The following table gathers the surface energy and mean nearest-neighbour distance of 11 films with (11-20) faces. All values come from calculations with Tersoff, carried out in LAMMPS 22 Jul 2025.

```
crystal       crystal structure    film  surface energy (J/m²)  mean nearest-neighbour distance (Å)
SiC(11-20)                 P3m1   4.6 Å                   2.34                               1.7072
Si5C3(11-20)               P3m1   4.8 Å                   1.64                               1.8558
SiC2(11-20)                P3m1   7.4 Å                   1.36                               1.6752
Si2C(11-20)                P3m1   9.6 Å                   1.34                               1.9506
Si9C(11-20)                 R3m   7.4 Å                   1.03                               2.1602
GaAs(11-20)            wurtzite  10.0 Å                   0.92                               2.4411
Si7C(11-20)                 R3m   9.1 Å                   0.80                               2.1605
Si3C(11-20)                P3m1  10.1 Å                   0.79                               1.9938
Si4C(11-20)                 R3m   7.0 Å                   0.74                               2.0907
SiC7(11-20)                P3m1   6.6 Å                   0.70                               1.5758
ZnO(11-20)             wurtzite   8.2 Å                   0.64                               1.9286
```

Of the crystals in the table, SiC(11-20) has the highest surface energy, 2.34 J/m², and ZnO(11-20) the lowest, 0.64 J/m². Within this set of crystals, the surface energy and the mean nearest-neighbour distance vary without any clear connection between them.